Table of crystals of two elements with computed formation energies

For 9 crystals of two elements, we calculated formation energies with MACE-MPA-0 as implemented in MACE 0.3.16, and the results are collected below. The mean atomic mass column is not a result of the calculations but follows from the formula.

| crystal | mean atomic mass (u) | formation energy (eV/atom) |
|---|---|---|
| SnC (P3m1) | 65 | 0.735 |
| Y3Cu2 (P6_3/m) | 79 | -0.116 |
| Mg5In (R32) | 39 | -0.040 |
| InNi2 (P6_3/mmc) | 77 | -0.026 |
| Ni3Pb (Cu3Au type) | 96 | 0.153 |
| RuGe (zinc blende) | 87 | 0.482 |
| Ti3N2 (R-3c) | 34 | -1.542 |
| Ba2Sn (Pnma) | 131 | -0.614 |
| Si2Ge (P3m1) | 43 | 0.011 |

In this table, the mean atomic mass and the formation energy show no clear relation to each other. The highest formation energy in the table belongs to SnC (0.735 eV/atom), the lowest to Ti3N2 (-1.542 eV/atom).